## Calculated change in volume per atom, distance to the site's neighbours, substitution energy and density of states near the Fermi level for phosphorus-doped crystals

Below are the calculated change in volume per atom, distance to the site's neighbours, substitution energy and density of states near the Fermi level of 12 phosphorus-doped crystals. The calculations used PBE+D3(BJ) as implemented in VASP.

| crystal | crystal structure | defect | change in volume (%) | mean distance to neighbours (Å) | substitution energy (eV) | DOS within 0.4 eV of the Fermi level (states/eV per atom) |
|---|---|---|---|---|---|---|
| ZrHfTi2Se8 | P2/m | P-doped, cell of 24 atoms | −1.6 | 2.548 | 1.6 | 0.29 |
| HfTiSe2S2 | Pm | P-doped, cell of 24 atoms | −1.4 | 2.488 | 2.2 | 0.22 |
| NbSn2S6 | P-3m1 | P-doped, cell of 36 atoms | −0.2 | 2.484 | 1.5 | 0.21 |
| TaS2 | CdI2 type | P-doped, cell of 27 atoms | −0.4 | 2.466 | 1.4 | 0.43 |
| W3MoTe5Se3 | Pm | P-doped, cell of 24 atoms | −0.9 | 2.454 | 0.8 | 0.32 |
| Pt3Te4 | R-3m | P-doped, cell of 28 atoms | −1.4 | 2.451 | 0.7 | 0.36 |
| TaMoSe2S2 | R3m | P-doped, cell of 24 atoms | −1.3 | 2.441 | 1.2 | 0.45 |
| LiTi3S6 | P-3m1 | P-doped, cell of 30 atoms | −1.1 | 2.441 | 2.0 | 0.39 |
| ReMoS4 | C2/m | P-doped, cell of 24 atoms | −0.7 | 2.434 | 0.4 | 0.36 |
| NbWTe2Se2 | P3m1 | P-doped, cell of 24 atoms | −0.2 | 2.425 | 1.1 | 0.43 |
| TiPd2Te4Se2 | P3m1 | P-doped, cell of 36 atoms | −1.1 | 2.407 | 0.6 | 0.46 |
| AuSe | C2/m | P-doped, cell of 36 atoms | −2.2 | 2.403 | 0.6 | 0.23 |

Crystals with a larger distance to the site's neighbours tend to have a higher substitution energy as well, though not in every case. The tendency does not hold for P-doped TaS2 and P-doped LiTi3S6. Although the distance to the site's neighbours of P-doped TaS2 is larger (2.466 Å compared with 2.441 Å), its substitution energy of 1.4 eV is lower than the 2.0 eV of P-doped LiTi3S6. Among these crystals, P-doped HfTiSe2S2 has the highest substitution energy, 2.2 eV, and P-doped ReMoS4 has the lowest, 0.4 eV. Each defect is treated as neutral, and its energy is taken for atoms exchanged with the pure elements.